Band gap and volume per atom for a set of crystals that contain oxygen

The table lists band gap and volume per atom for 18 crystals that contain oxygen, calculated with PBE in Quantum ESPRESSO. The mean atomic mass is taken from the formula, not computed.

```json
[
  {"crystal": "Sr2TaInO6", "structure": "C2/m", "band gap (eV)": 3.83, "volume per atom (Å³)": 13.765, "mean atomic mass (u)": 56.7},
  {"crystal": "ZnO", "structure": "P4_2/mmc", "band gap (eV)": 0.00, "volume per atom (Å³)": 12.382, "mean atomic mass (u)": 40.7},
  {"crystal": "MgHfO3", "structure": "R-3", "band gap (eV)": 5.11, "volume per atom (Å³)": 11.797, "mean atomic mass (u)": 50.2},
  {"crystal": "TaV4RuO12", "structure": "Cmmm", "band gap (eV)": 0.00, "volume per atom (Å³)": 10.411, "mean atomic mass (u)": 37.7},
  {"crystal": "SnSiO4", "structure": "P-3m1", "band gap (eV)": 1.67, "volume per atom (Å³)": 22.361, "mean atomic mass (u)": 35.1},
  {"crystal": "Li2CO3", "structure": "C2/m", "band gap (eV)": 4.53, "volume per atom (Å³)": 9.439, "mean atomic mass (u)": 12.3},
  {"crystal": "Sr2ZrTiO6", "structure": "Pmna", "band gap (eV)": 2.12, "volume per atom (Å³)": 13.219, "mean atomic mass (u)": 41.0},
  {"crystal": "BaWO4", "structure": "I4_1/a", "band gap (eV)": 4.68, "volume per atom (Å³)": 17.462, "mean atomic mass (u)": 64.2},
  {"crystal": "SrZrRuPbO6", "structure": "Pmmm", "band gap (eV)": 0.00, "volume per atom (Å³)": 13.451, "mean atomic mass (u)": 58.3},
  {"crystal": "BaYO3", "structure": "Imma", "band gap (eV)": 0.00, "volume per atom (Å³)": 17.179, "mean atomic mass (u)": 54.8},
  {"crystal": "YBrO", "structure": "P4/nmm", "band gap (eV)": 4.62, "volume per atom (Å³)": 22.897, "mean atomic mass (u)": 61.6},
  {"crystal": "SrRu2PbO6", "structure": "Fm-3m", "band gap (eV)": 0.00, "volume per atom (Å³)": 12.583, "mean atomic mass (u)": 59.3},
  {"crystal": "NbMoO5", "structure": "I4mm", "band gap (eV)": 0.00, "volume per atom (Å³)": 18.475, "mean atomic mass (u)": 38.4},
  {"crystal": "TiGeAs2O", "structure": "P2_1", "band gap (eV)": 0.37, "volume per atom (Å³)": 22.080, "mean atomic mass (u)": 57.3},
  {"crystal": "TaInPb2O6", "structure": "P4/mmm", "band gap (eV)": 1.62, "volume per atom (Å³)": 14.190, "mean atomic mass (u)": 80.6},
  {"crystal": "HfSiO4", "structure": "C2/m", "band gap (eV)": 4.37, "volume per atom (Å³)": 11.465, "mean atomic mass (u)": 45.1},
  {"crystal": "Ba3Ru2O7", "structure": "I4/mmm", "band gap (eV)": 0.00, "volume per atom (Å³)": 14.757, "mean atomic mass (u)": 60.5},
  {"crystal": "BaHfSnPbO6", "structure": "I-4", "band gap (eV)": 3.33, "volume per atom (Å³)": 14.317, "mean atomic mass (u)": 73.8}
]
```

Close in band gap (4.53 eV, 4.62 eV), Li2CO3 and YBrO are clearly apart in mean atomic mass (12.3 u, 61.6 u). The table shows no clear relation between band gap and mean atomic mass. Mean band gap: 4.27 eV for the 3 crystals that contain hafnium, 1.56 eV for the remaining ones.